Outward shift of the neighbours and defect formation energy for a set of point defects in crystals that contain silicon

This section collects outward shift of the neighbours and defect formation energy for 17 point defects in crystals that contain silicon. The values are results of PBE calculations carried out with VASP 6.6.1.

\begin{tabular}{lrrrr}
\hline
crystal & crystal structure & defect & mean outward shift of neighbours (Å) & defect formation energy (eV) \\
\hline
SiS2 & I-42d & Si vacancy, cell of 29 atoms & -0.49 & 4.156 \\
Si2GeN4 & Cc & Ge-on-Si antisite (site 1 of 2), cell of 28 atoms & 0.10 & 2.279 \\
Zr2HfTiSi8 & Cm & Ti-on-Zr antisite, cell of 24 atoms & -0.05 & 0.519 \\
Be4NiSi & F-43m & Ni vacancy, cell of 23 atoms & 0.00 & 2.254 \\
HfPtSi & Pnma & Hf vacancy, cell of 23 atoms & -0.03 & 3.403 \\
Si7Ge3 & R3m & Si vacancy (site 2 of 7), cell of 29 atoms & -0.24 & 3.414 \\
TiTaSi2 & Immm & Ta-on-Ti antisite, +1\% biaxial strain in the (010) plane, cell of 32 atoms & 0.03 & 0.693 \\
ZnAu2SiO4 & P-3m1 & Zn vacancy, cell of 31 atoms & -0.01 & 4.682 \\
ZnSiN2 & P3m1 & N-on-Si antisite, cell of 36 atoms & 0.00 & 3.147 \\
HfSiO4 & I-4m2 & Si-on-Hf antisite, +1\% biaxial strain in the (001) plane, cell of 24 atoms & -0.27 & 3.117 \\
HfSi2SnO8 & I-4m2 & Sn-on-Si antisite (site 2 of 2), cell of 36 atoms & 0.23 & 5.897 \\
MoSiGe & I4mm & Mo-on-Si antisite, cell of 27 atoms & 0.01 & 3.113 \\
Ta3Si4Ge2 & C2 & Ge-on-Ta antisite (10-fold site), cell of 27 atoms & 0.04 & 3.989 \\
Si7Sn & P-4m2 & Si vacancy (site 3 of 4), cell of 31 atoms & -0.13 & 3.404 \\
TaPt4MoSi6 & Pm & Si vacancy (site 1 of 6), cell of 23 atoms & -0.03 & 2.530 \\
SiGeSn2O8 & Cmmm & O vacancy (next to 1 Si), cell of 23 atoms & 0.16 & 3.383 \\
Si3Ge3Sn2 & Pm & Ge-on-Si antisite (next to 1 Ge and 3 Sn), cell of 32 atoms & 0.04 & -0.101 \\
\hline
\end{tabular}

In this table, the defect formation energy and the outward shift of the neighbours show no clear relation to each other. Averaged over the 4 crystals that contain oxygen, the defect formation energy is 4.270 eV. For the remaining crystals the average is 2.523 eV. The Si vacancy in Si7Sn and the O vacancy in SiGeSn2O8 have nearly the same defect formation energy (3.404 eV and 3.383 eV), but their outward shift of the neighbours differs clearly: -0.13 Å against 0.16 Å.

The defect energies are for neutral defects, with atoms exchanged with the pure elements.